**Minimum direct gaps across crystals of space group P3m1 that contain sulfur**

This table gives minimum direct gaps for 9 crystals of space group P3m1 that contain sulfur. Calculations done in VASP at the PBE level. Relaxation was done separately, with PBE+D3(BJ). The mean atomic mass column comes from the formula, not from the calculations.

```
crystal    mean atomic mass (u)  minimum direct gap (eV)
Mo4Se3S5                  65.08                    0.821
WMoSeS3                   75.82                    1.141
ScGaS3                    42.17                    1.266
WMo3Se5S3                 80.23                    0.469
Sn2Se3S                   84.40                    0.925
Ga4SeS3                   56.76                    1.325
In2SeS                    85.17                    0.521
Mo4Se7S                   80.72                    1.019
Sn3Se5S                   87.01                    0.798
```

For minimum direct gap, Ga4SeS3 is at the top with 1.325 eV and WMo3Se5S3 at the bottom with 0.469 eV. Trend: higher mean atomic mass, smaller minimum direct gap. It holds for most rows, not all. One case that does not fit: Sn2Se3S against WMo3Se5S3. The mean atomic mass of Sn2Se3S is higher (84.40 u against 80.23 u). Its minimum direct gap is larger (0.925 eV against 0.469 eV). A further exception is Mo4Se7S versus Mo4Se3S5. Mo4Se7S has mean atomic mass 80.72 u and minimum direct gap 1.019 eV. Mo4Se3S5 has mean atomic mass 65.08 u and minimum direct gap 0.821 eV. The higher mean atomic mass goes with the larger minimum direct gap here too. Close in mean atomic mass, not in minimum direct gap. WMo3Se5S3: 80.23 u and 0.469 eV. Mo4Se7S: 80.72 u and 1.019 eV.